This table gives the outward shift of the neighbours, maximum shift of a host atom and defect formation energy of 16 point defects in crystals that contain arsenic. Every value was computed with MACE-MPA-0+D3(BJ) using MACE.

| crystal | crystal structure | defect | mean outward shift of neighbours (Å) | max. shift of a host atom (Å) | defect formation energy (eV) |
|---|---|---|---|---|---|
| GaInAs2 | P-4m2 | In-on-Ga antisite, cell of 32 atoms | 0.14 | 0.14 | 0.234 |
| Al2In3As5 | R3m | In-on-Al antisite (site 1 of 2), cell of 40 atoms | 0.14 | 0.17 | 0.338 |
| In2SbAs | P3m1 | In-on-Sb antisite, +1% biaxial strain in the (0001) plane, cell of 36 atoms | -0.03 | 0.03 | 1.034 |
| BAs | wurtzite | B vacancy, cell of 35 atoms | -0.09 | 0.09 | 1.641 |
| AlGaSbAs | R3m | Ga vacancy, +0.8% biaxial strain in the (0001) plane, cell of 27 atoms | -0.32 | 0.36 | 1.894 |
| Al4SbAs2P | Pmm2 | P-on-Al antisite (next to 2 As, 1 P and 1 Sb), cell of 32 atoms | -0.05 | 0.08 | 1.924 |
| GaIn2As3 | I-4m2 | In vacancy, cell of 29 atoms | -0.39 | 0.42 | 1.942 |
| Al3SbAsP | Cm | Al vacancy (next to 1 As, 1 P and 2 Sb), cell of 53 atoms | -0.27 | 0.45 | 2.005 |
| Al2Ga4AsP5 | Pmm2 | Ga-on-P antisite (site 5 of 5), cell of 48 atoms | 0.07 | 0.12 | 2.030 |
| GaIn4As5 | R3m | In vacancy (site 3 of 4), cell of 29 atoms | -0.38 | 0.39 | 2.224 |
| GaAs | zinc blende | Ga vacancy, cell of 31 atoms | -0.29 | 0.29 | 2.245 |
| AlIn6As5P2 | Cm | In vacancy (site 6 of 6), cell of 27 atoms | -0.39 | 0.43 | 2.413 |
| AlGa2In3As6 | Cm | Ga vacancy (site 2 of 2), cell of 35 atoms | -0.28 | 0.49 | 2.560 |
| Al3BAs4 | R3m | Al vacancy (site 3 of 3), cell of 31 atoms | -0.29 | 0.34 | 2.967 |
| Al3As2P | P3m1 | P vacancy, cell of 23 atoms | -0.28 | 0.52 | 3.569 |
| Si3As2O9 | P6_3/m | As vacancy, cell of 27 atoms | -0.21 | 0.28 | 7.845 |

At 0.52 Å, the maximum shift of a host atom of the P vacancy in Al3As2P is the largest listed. The In-on-Sb antisite in In2SbAs sits at the other end with 0.03 Å. Across the table, outward shift of the neighbours mostly falls as maximum shift of a host atom increases, so a larger maximum shift of a host atom tends to mean a smaller outward shift of the neighbours. Consider the P vacancy in Al3As2P and the In vacancy in GaIn4As5. Although the maximum shift of a host atom of the P vacancy in Al3As2P is larger (0.52 Å against 0.39 Å), its outward shift of the neighbours is larger: -0.28 Å against -0.38 Å. All defects are neutral. Their energies refer to atoms exchanged with the pure elements.